Calculated defect formation energy and maximum shift of a host atom of point defects in crystals that contain germanium

The defect formation energy and maximum shift of a host atom given here for 11 point defects in crystals that contain germanium are results of PET-OMAD-S calculations run in UPET.

```
crystal   crystal structure                                                                    defect  defect formation energy (eV)  max. shift of a host atom (Å)
SrGe2             CdI2 type                                         Sr interstitial, cell of 28 atoms                         4.274                          1.563
SiGe                   Iba2                                         Ge interstitial, cell of 33 atoms                         2.330                          0.947
SiGe5Sn6                 Cm                                          H interstitial, cell of 25 atoms                         0.832                          0.613
Si4Ge3C               P-43m                                              Ge vacancy, cell of 31 atoms                         1.811                          0.509
TiSiGe                 C2/c                                       Ge-on-Ti antisite, cell of 36 atoms                         3.930                          0.193
Ti9WGe6                Amm2                                Ge vacancy (site 4 of 4), cell of 31 atoms                         3.483                          0.130
Si5Ge3                 Amm2  Cu interstitial, +1% biaxial strain in the (100) plane, cell of 33 atoms                         1.434                          0.128
SiGe5Sn2                R3m                        Ge-on-Sn antisite (next to 4 Ge), cell of 32 atoms                        -0.116                          0.127
SiGe2Sn                  Pm                                         Li interstitial, cell of 25 atoms                        -0.270                          0.088
Si4GeSn                 P-1                                       Si-on-Ge antisite, cell of 36 atoms                         0.033                          0.041
Ge5As3                Pm-3m                        As-on-Ge antisite (next to 6 Ge), cell of 32 atoms                        -0.465                          0.006
```

Crystals with a larger maximum shift of a host atom tend to have a higher defect formation energy. The H interstitial in SiGe5Sn6 has a larger maximum shift of a host atom than the Ge vacancy in Ti9WGe6, 0.613 Å against 0.130 Å. Its defect formation energy is nevertheless lower, 0.832 eV against 3.483 eV. Averaged over the 4 crystals that contain tin, the defect formation energy is 0.120 eV. The remaining crystals average 2.400 eV. Among these crystals, the defect formation energy is highest for the Sr interstitial in SrGe2 (4.274 eV) and lowest for the As-on-Ge antisite in Ge5As3 (-0.465 eV).

The defects are neutral. For their energies, atoms are taken from or given to the pure elements.